Below are 6 lithium-doped crystals that contain nickel. For each, the substitution energy and density of states near the Fermi level were calculated with PBE, using VASP.

| crystal | crystal structure | defect | substitution energy (eV) | DOS within 0.4 eV of the Fermi level (states/eV per atom) |
|---|---|---|---|---|
| Al3NiCu2 | P2/m | Li-doped, cell of 24 atoms | 1.2 | 0.22 |
| Al2NiCu2Ag | P4mm | Li-doped, cell of 24 atoms | 0.4 | 0.29 |
| Fe3Co2Ni | P-3m1 | Li-doped, cell of 36 atoms | 0.4 | 0.96 |
| GaNi | CsCl type | Li-doped, cell of 32 atoms | 0.1 | 0.46 |
| Ni2AgSn | Heusler | Li-doped, cell of 32 atoms | -0.7 | 0.56 |
| NiPd5 | P-3m1 | Li-doped, cell of 24 atoms | -1.2 | 1.39 |

The density of states near the Fermi level reaches its maximum for Li-doped NiPd5 and its minimum for Li-doped Al3NiCu2. The two values are 1.39 states/eV per atom and 0.22 states/eV per atom. An inverse trend is visible. Crystals with a higher density of states near the Fermi level mostly show a lower substitution energy. Li-doped Fe3Co2Ni is an exception. Its density of states near the Fermi level is higher than that of Li-doped GaNi (0.96 states/eV per atom against 0.46 states/eV per atom). Yet its substitution energy, 0.4 eV, is higher than that of Li-doped GaNi, 0.1 eV.

The defects are neutral. Their energies refer to atoms exchanged with the pure elements.